Calculated minimum direct gaps for crystals of three elements

For 8 crystals of three elements, the minimum direct gaps were computed at the r2SCAN+SOC level with the unnamed plane-wave code. The values are given in the table. Prior to these calculations, the structures were relaxed with r2SCAN+D3(BJ). Unlike the other columns, the mean atomic mass was derived from the formula rather than calculated.

```
crystal   structure  minimum direct gap (eV)  mean atomic mass (u)
Zn2In2S5        R3m                     0.38                    58
ScInTe3        P3m1                     0.80                   109
ScSbTe3        P3m1                     1.04                   110
SiSeS          P2/m                     1.14                    46
SnSeS          P2/m                     1.30                    77
CaH6C2       P2_1/c                     3.67                     8
MgH6C2       P2_1/c                     4.16                     6
CdH6C2       P2_1/c                     4.20                    16
```

Across the table, the mean atomic mass mostly decreased where the minimum direct gap increased. The comparison of ScSbTe3 with Zn2In2S5 ran counter to this: a minimum direct gap of 1.04 eV against 0.38 eV came with a mean atomic mass of 110 u against 58 u, so the mean atomic mass of ScSbTe3 was higher.